## Results for films with (010) faces: ionisation energy, minimum direct gap and electron affinity

The ionisation energy, minimum direct gap and electron affinity shown here for 8 films with (010) faces come from PBE calculations run in GPAW 26.7.0. Relaxation of the structures had been done with r2SCAN in advance.

| crystal | crystal structure | film | ionisation energy (eV) | minimum direct gap (eV) | electron affinity (eV) |
|---|---|---|---|---|---|
| SiGe3(010) | Imm2 | 13.1 Å, H-capped | 4.24 | 0.4 | 3.809 |
| Ga3Sb2P(010) | Imm2 | 12.5 Å | 4.37 | 0.5 | 4.037 |
| CaC2(010) | C2/c | 8.2 Å | 5.31 | 2.1 | 3.196 |
| Ta2O5(010) | Cmmm | 19.7 Å | 5.59 | 1.8 | 4.787 |
| AlAgO2(010) | Pna2_1 | 6.9 Å | 5.80 | 1.1 | 4.856 |
| CaCl2(010) | Pnnm | 9.7 Å | 7.68 | 5.3 | 2.490 |
| AlGaIn2P4(010) | Cm | 10.1 Å | 5.29 | 1.5 | 4.129 |
| Al2GaSb2As(010) | Imm2 | 6.4 Å | 4.95 | 0.5 | 4.771 |

In most cases, the crystals whose ionisation energy is higher also have a larger minimum direct gap. Compared with CaC2(010), AlAgO2(010) has the higher ionisation energy (5.80 eV against 5.31 eV), yet its minimum direct gap, at 1.1 eV against 2.1 eV, is smaller. With 5.3 eV, CaCl2(010) has the largest minimum direct gap listed, while SiGe3(010) has the smallest at 0.4 eV.